This table brings together 8 crystals of space group P2_12_12_1 and reports their density and lattice parameter a, which we compute with SevenNet-l3i5+D3(BJ) in SevenNet. The mean atomic mass does not come from the calculations but follows directly from the formula.

\begin{tabular}{lrrr}
\hline
crystal & density (g/cm³) & a (Å) & mean atomic mass (u) \\
\hline
H8C16S3 & 1.7 & 3.7505 & 11.0 \\
H8Se3C16 & 2.4 & 3.7581 & 16.2 \\
H2SeO4 & 3.0 & 4.6322 & 20.7 \\
TeH2O4 & 4.0 & 4.7781 & 27.7 \\
Na2GeO2 & 3.4 & 4.9223 & 30.1 \\
Na2SnO2 & 4.0 & 5.1302 & 39.3 \\
Na2PbO2 & 5.7 & 5.0814 & 57.0 \\
Ba3B2As4 & 4.4 & 4.7512 & 81.5 \\
\hline
\end{tabular}

Of all entries, Na2SnO2 shows the largest lattice parameter a (5.1302 Å), while H8C16S3 shows the smallest (3.7505 Å). A higher density usually goes with a larger lattice parameter a, although the trend is not strict. One exception involves Ba3B2As4 and Na2GeO2. Although Ba3B2As4 has the higher density, with 4.4 g/cm³ against 3.4 g/cm³, its lattice parameter a of 4.7512 Å is smaller than that of Na2GeO2, 4.9223 Å. Replacing one element by the next in its group moves the lattice parameter a up at some steps and down at others: Na2GeO2 4.9223 Å, Na2SnO2 5.1302 Å, Na2PbO2 5.0814 Å. The 5 crystals that contain oxygen have a mean lattice parameter a of 4.9088 Å, the others one of 4.0866 Å.